Crystals of three elements: effective hole mass and minimum direct gap

Calculations with LAK in VASP 6.6.1 gave the effective hole mass and minimum direct gap of 9 crystals of three elements, which are listed here. The calculations used structures previously relaxed with HSE06. Unlike the other columns, the mean atomic mass follows directly from the formula.

```
crystal             hole mass (mₑ)  minimum direct gap (eV)  mean atomic mass (u)
Si2N2O (Cmc2_1)                2.4                     5.59                 20.04
Si5SnN8 (Pm)                   1.2                     4.16                 26.51
SrB2C2 (I4/mcm)                0.5                     0.88                 26.65
MgSiP2 (I-42d)                 0.4                     2.00                 28.58
MgZn2P2 (P-3m1)                0.4                     2.10                 43.40
Hf2CN4 (P-3m1)                 1.3                     3.30                 60.72
SrAg2S2 (I4_1/amd)             0.6                     2.73                 73.50
Mg3Hg2Se5 (I-4m2)              0.5                     1.18                 86.90
ZnGeSb2 (I-42d)                0.1                     0.34                 95.38
```

The effective hole mass is mostly larger where the minimum direct gap is larger, though not in every case. The tendency does not hold for MgSiP2 and SrB2C2. The minimum direct gap of MgSiP2 is larger, 2.00 eV against 0.88 eV, but its effective hole mass, 0.4 mₑ, is smaller than that of SrB2C2, 0.5 mₑ. MgZn2P2 and Mg3Hg2Se5 form a further exception: MgZn2P2 has the larger minimum direct gap (2.10 eV against 1.18 eV), yet its effective hole mass is smaller than that of Mg3Hg2Se5 (0.4 mₑ against 0.5 mₑ). At 2.4 mₑ, the effective hole mass of Si2N2O is the largest in the set. That of ZnGeSb2, 0.1 mₑ, is the smallest. The 3 crystals that contain nitrogen have a mean effective hole mass of 1.6 mₑ, the others one of 0.4 mₑ.